The table below lists the mean nearest-neighbour distance and band gap of 10 sheets that contain bismuth, calculated with PBE in GPAW 26.7.0.

| crystal | mean nearest-neighbour distance (Å) | band gap (eV) |
|---|---|---|
| La2Bi2Se3SO2 | 2.585 | 0.70 |
| BiAsTe2S | 2.845 | 0.91 |
| HfBiCl | 2.797 | 0.00 |
| ZrSnBi2Br2 | 2.918 | 0.00 |
| GeSnBi4S8 | 2.720 | 0.00 |
| ZrHfBi2Br2 | 2.845 | 0.00 |
| Bi3SbTe2Se4 | 2.911 | 0.92 |
| GeBiSbTeSe3 | 2.868 | 0.93 |
| Bi4SeS5 | 2.629 | 1.17 |
| Bi4Te3Se2S | 2.992 | 0.84 |

The 5 crystals that contain selenium have a mean band gap of 0.91 eV, and the others one of 0.18 eV. In this table, the band gap and the mean nearest-neighbour distance show no clear relation to each other.